**Crystals that contain manganese: minimum direct gap and maximum atomic spin moment**

This section reports minimum direct gap and maximum atomic spin moment of 10 crystals that contain manganese, computed with PBEsol in GPAW. The calculations were performed on structures previously relaxed with PBE. The column of mean atomic mass is included for reference and is determined by composition alone.

| crystal | minimum direct gap (eV) | mean atomic mass (u) | max. spin moment of an atom (μB) |
|---|---|---|---|
| HfMnO3 (R-3) | 2.310 | 56 | 4.324 |
| TiMnO3 (R-3) | 1.372 | 30 | 4.253 |
| Mn2SO (R-3m) | 0.959 | 39 | 4.021 |
| NaMn2InTe4 (I-42m) | 1.397 | 95 | 4.014 |
| Mn2PF (R-3m) | 0.871 | 40 | 3.683 |
| Mn2PCl (R-3m) | 0.935 | 44 | 3.655 |
| Mn2PBr (R-3m) | 0.860 | 55 | 3.632 |
| Mn2PI (R-3m) | 0.721 | 67 | 3.603 |
| MnAlO3 (P-1) | 1.309 | 26 | 3.459 |
| CaLi3MnAs3 (R-3) | 0.438 | 43 | 2.065 |

HfMnO3 has the largest minimum direct gap in this set (2.310 eV). The smallest value is that of CaLi3MnAs3 (0.438 eV). A larger minimum direct gap mostly goes with a larger maximum atomic spin moment in this set. The tendency does not hold for MnAlO3 compared with Mn2PF. With a larger minimum direct gap (1.309 eV, against 0.871 eV for Mn2PF), MnAlO3 has a smaller maximum atomic spin moment, 3.459 μB against 3.683 μB. In the series Mn2PF 0.871 eV, Mn2PCl 0.935 eV, Mn2PBr 0.860 eV, Mn2PI 0.721 eV, where one element changes down its group, the minimum direct gap does not change monotonically.